**Crystals that contain lithium: volume per atom and density**

For 11 crystals that contain lithium, the table gives the volume per atom and density as calculated with PET-MAD-S 1.6 in UPET 0.3.1. The mean atomic mass is not a calculated result but follows from the formula.

```
crystal	structure	volume per atom (Å³)	mean atomic mass (u)	density (g/cm³)
Li2F	CdI2 type	11.687	11.0	1.557
LiAg3Pd2H4	Amm2	11.173	54.7	8.136
LiGaSe2	I-42d	23.406	58.7	4.161
Li2InPb	Heusler	20.787	84.0	6.708
LiAlO2	R-3m	7.950	16.5	3.442
KLi	CsCl type	45.904	23.0	0.833
Li3TaO4	Pmn2_1	11.172	33.2	4.938
Sr2Li2Mg2O5	P-3m1	11.662	28.9	4.113
Li4BrN	R-3m	13.742	20.3	2.450
LiInF4	Cmmm	12.074	33.0	4.533
LiPb	WC type	23.292	107.1	7.633
```

LiAg3Pd2H4 tops the table in density with 8.136 g/cm³, while KLi is at the bottom with 0.833 g/cm³. Mean atomic mass and density mostly rise together: a higher mean atomic mass usually means a higher density. LiGaSe2 and Li3TaO4 are an exception. With 58.7 u against 33.2 u, LiGaSe2 has the higher mean atomic mass, yet its density of 4.161 g/cm³ is lower than the 4.938 g/cm³ of Li3TaO4. The lower density of LiGaSe2 comes from its larger volume per atom: 23.406 Å³, against 11.172 Å³ for Li3TaO4. This outweighs its heavier atoms.